Calculations with EAM, run in LAMMPS 22 Jul 2025, provide the mean nearest-neighbour distance and surface energy of the 9 films with (111) faces below.

<table>
<tr><th>crystal</th><th>crystal structure</th><th>film</th><th>mean nearest-neighbour distance (Å)</th><th>surface energy (J/m²)</th></tr>
<tr><td>Ni(111)</td><td>fcc</td><td>16.2 Å</td><td>2.484</td><td>1.44</td></tr>
<tr><td>Cu(111)</td><td>fcc</td><td>16.4 Å</td><td>2.541</td><td>1.24</td></tr>
<tr><td>AlCu3(111)</td><td>Cu3Au type</td><td>6.4 Å</td><td>2.549</td><td>1.40</td></tr>
<tr><td>NiAu3(111)</td><td>Cu3Au type</td><td>11.5 Å</td><td>2.722</td><td>1.04</td></tr>
<tr><td>NiAg3(111)</td><td>Cu3Au type</td><td>9.0 Å</td><td>2.728</td><td>1.01</td></tr>
<tr><td>Ag3Pd(111)</td><td>Cu3Au type</td><td>4.7 Å</td><td>2.732</td><td>1.03</td></tr>
<tr><td>Au3Pd(111)</td><td>Cu3Au type</td><td>7.0 Å</td><td>2.777</td><td>1.05</td></tr>
<tr><td>Ti3Ag(111)</td><td>Cu3Au type</td><td>4.7 Å</td><td>2.844</td><td>1.20</td></tr>
<tr><td>Ag(111)</td><td>fcc</td><td>11.7 Å</td><td>2.871</td><td>0.62</td></tr>
</table>

The surface energy ranges from 0.62 J/m² for Ag(111) to 1.44 J/m² for Ni(111). In most pairs of crystals, the one with the higher surface energy has the smaller mean nearest-neighbour distance.

Compared with NiAg3(111), Ti3Ag(111) has a higher surface energy (1.20 J/m² against 1.01 J/m²) and still a mean nearest-neighbour distance that is larger (2.844 Å against 2.728 Å). A mean surface energy of 0.96 J/m² holds for the 4 crystals that contain silver, against 1.23 J/m² for the rest.